The table below lists the volume per atom and density of 9 crystals of space group Fmmm, which I calculated with SevenNet-0 in SevenNet 0.13.0. The column with the mean atomic mass is determined by the formula of each crystal rather than by the calculations.

\begin{tabular}{lrrr}
\hline
crystal & volume per atom (Å³) & density (g/cm³) & mean atomic mass (u) \\
\hline
CaSbBr & 30.30 & 4.42 & 80.6 \\
SrSbBr & 34.63 & 4.62 & 96.4 \\
BaSbBr & 38.88 & 4.83 & 113.0 \\
Cs2Ni3Se4 & 27.86 & 5.02 & 84.2 \\
GeSn & 24.12 & 6.59 & 95.7 \\
Sn & 27.94 & 7.06 & 118.7 \\
NbW2Si6 & 14.17 & 8.19 & 69.9 \\
FeNi & 11.26 & 8.45 & 57.3 \\
TaW2Si6 & 14.10 & 9.39 & 79.7 \\
\hline
\end{tabular}

In this set, the volume per atom is largest for BaSbBr and smallest for FeNi. Crystals with a larger volume per atom tend to have a lower density, although the trend is not without exceptions. The tendency does not hold for BaSbBr and CaSbBr. The volume per atom of BaSbBr is larger (38.88 Å³, against 30.30 Å³ for CaSbBr). Its density is higher (4.83 g/cm³, against 4.42 g/cm³). Even with a larger volume per atom, BaSbBr is denser than CaSbBr. The reason is the mean atomic mass, which is 113.0 u for BaSbBr and 80.6 u for CaSbBr.